### Crystals that contain indium: Grüneisen parameter and shear modulus

What follows is a table of Grüneisen parameter and shear modulus for 11 crystals that contain indium, computed with PET-OMAD-S in UPET. The mean atomic mass column did not need any calculation, since it comes straight from the chemical formula.

| crystal | Grüneisen parameter at 300 K | shear modulus (GPa) | mean atomic mass (u) |
|---|---|---|---|
| InN (rock salt) | 2.3 | 99.8 | 64 |
| InAlN2 (Cm) | 0.7 | 74.7 | 42 |
| GaInN2 (P3m1) | 0.8 | 66.6 | 53 |
| Y3InC (Pm-3m) | 1.0 | 62.0 | 79 |
| In2Si2O7 (C2/m) | 0.5 | 61.2 | 36 |
| Sc2InN3 (P3m1) | 0.7 | 45.8 | 41 |
| AlIn3P4 (P-4m2) | 0.6 | 33.0 | 62 |
| In3BAs4 (P-43m) | 0.7 | 32.1 | 82 |
| YInAg2 (Heusler) | 2.2 | 25.8 | 105 |
| InAlSb2 (R3m) | 0.2 | 24.9 | 96 |
| In2SbAs (P3m1) | 0.5 | 19.9 | 107 |

- The shear modulus ranges from 19.9 GPa for In2SbAs up to 99.8 GPa for InN.
- On the whole, the mean atomic mass goes down as the shear modulus goes up: where the shear modulus is higher, the mean atomic mass is mostly lower.
- The tendency does not hold for InN and In2Si2O7. Although InN has a higher shear modulus (99.8 GPa against 61.2 GPa), its mean atomic mass (64 u) is higher than that of In2Si2O7 (36 u).
- Averaged over the 4 crystals that contain nitrogen, the shear modulus is 71.7 GPa. For the remaining crystals the mean is 37.0 GPa.
- With a shear modulus of 62.0 GPa, Y3InC is very close to In2Si2O7 at 61.2 GPa. Even so, the mean atomic mass of Y3InC is 79 u, clearly apart from the 36 u of In2Si2O7.